Below we give the lattice parameter a, density, lattice parameter b and band gap for 12 crystals of space group P2_1 that contain germanium, as calculated with LDA in VASP 6.6.1.

| crystal | a (Å) | density (g/cm³) | b (Å) | band gap (eV) |
|---|---|---|---|---|
| SiGeO4 | 4.89 | 3.30 | 4.92 | 4.2 |
| SiGeN2O | 5.34 | 3.79 | 4.96 | 4.0 |
| Mg2SiGeN4 | 5.35 | 3.89 | 5.04 | 3.6 |
| SiGe | 5.77 | 4.44 | 6.76 | 0.7 |
| Zn2SiGeN4 | 5.31 | 5.66 | 5.06 | 2.9 |
| ZrGeO4 | 4.93 | 6.09 | 4.81 | 3.4 |
| Ni2SiGe | 4.55 | 7.77 | 4.49 | 0.0 |
| Co2SiGe | 4.45 | 8.21 | 4.45 | 0.0 |
| Pd2SiGe | 4.94 | 8.88 | 4.67 | 0.0 |
| Pd4Ge2SnPb | 6.28 | 10.69 | 6.23 | 0.0 |
| NiPdPt2Ge4 | 5.58 | 11.55 | 6.00 | 0.0 |
| Pt2SiGe | 4.89 | 13.34 | 4.61 | 0.0 |

The density ranges from 3.30 g/cm³ for SiGeO4 to 13.34 g/cm³ for Pt2SiGe. The band gap and the density run in opposite directions: where the band gap is larger, the density is usually lower. One exception is ZrGeO4: its band gap is larger than that of SiGe (3.4 eV against 0.7 eV), yet its density is higher (6.09 g/cm³ against 4.44 g/cm³). The density grows steadily through Ni2SiGe 7.77 g/cm³, Pd2SiGe 8.88 g/cm³, Pt2SiGe 13.34 g/cm³, where a single element descends its group.